# Calculated electronic permittivity, lattice parameter a, band gap and maximum zone-centre phonon frequency without LO shift of crystals with the cubic perovskite structure

The table covers 6 crystals with the cubic perovskite structure. Its columns give the electronic permittivity, lattice parameter a, band gap and maximum zone-centre phonon frequency without LO shift. Every value comes from a calculation with r2SCAN+D3(BJ)-ATM in the unnamed plane-wave code.

| crystal | electronic relative permittivity | a (Å) | band gap (eV) | max. phonon at Γ, no LO shift (cm⁻¹) |
|---|---|---|---|---|
| CsMgF3 | 2.380 | 4.18 | 8.06 | 310.6 |
| BaZrO3 | 4.484 | 4.20 | 3.75 | 503.1 |
| CsTaO3 | 5.688 | 4.10 | 2.27 | 433.1 |
| KTaO3 | 4.901 | 3.98 | 2.64 | 537.0 |
| NaMgF3 | 1.875 | 3.88 | 7.11 | 572.1 |
| KMgF3 | 2.030 | 3.97 | 8.38 | 485.8 |

In band gap, KMgF3 leads the table with 8.38 eV. CsTaO3 comes last with 2.27 eV. In most pairs of crystals, the one with the larger band gap has the lower electronic permittivity. Check CsMgF3 and NaMgF3 for yourself. CsMgF3 has the larger band gap (8.06 eV, against 7.11 eV for NaMgF3), yet its electronic permittivity (2.380) is higher than that of NaMgF3 (1.875). 3 crystals in the table contain oxygen. Their mean band gap is 2.89 eV. The others average 7.85 eV.